Calculated Young's modulus, longitudinal speed of sound and maximum zone-centre phonon frequency without LO shift for crystals of space group Cmmm that contain lead

This table gives 9 crystals of space group Cmmm that contain lead with their Young's modulus, longitudinal speed of sound and maximum zone-centre phonon frequency without LO shift, calculated in VASP with PBEsol. Mean atomic mass is not a calculated result. It follows from the formula.

\begin{tabular}{lrrrr}
\hline
crystal & Young's modulus (GPa) & mean atomic mass (u) & longitudinal speed of sound (km/s) & max. phonon at Γ, no LO shift (cm⁻¹) \\
\hline
In3Pb & 18.4 & 137.9 & 2.51 & 108.1 \\
SiGe2PbO8 & 275.8 & 42.4 & 7.10 & 804.4 \\
Mg3PbSe2S2 & 94.3 & 62.8 & 4.86 & 288.6 \\
Si2SnPbO8 & 277.1 & 42.5 & 7.33 & 793.7 \\
SnPb3S4 & 82.5 & 108.6 & 3.80 & 241.4 \\
SiSn2PbO8 & 233.8 & 50.1 & 6.56 & 756.8 \\
Cs2Pb2I3Br3 & 18.8 & 130.1 & 2.38 & 131.2 \\
GePbO4 & 143.2 & 57.3 & 5.50 & 705.4 \\
SrZr2PbO6 & 223.6 & 57.3 & 6.35 & 756.5 \\
\hline
\end{tabular}

Mean atomic mass tends to be lower where maximum zone-centre phonon frequency without LO shift is higher. Crystals that contain oxygen (5 of them) average 763.4 cm⁻¹ in maximum zone-centre phonon frequency without LO shift. The others average 192.3 cm⁻¹.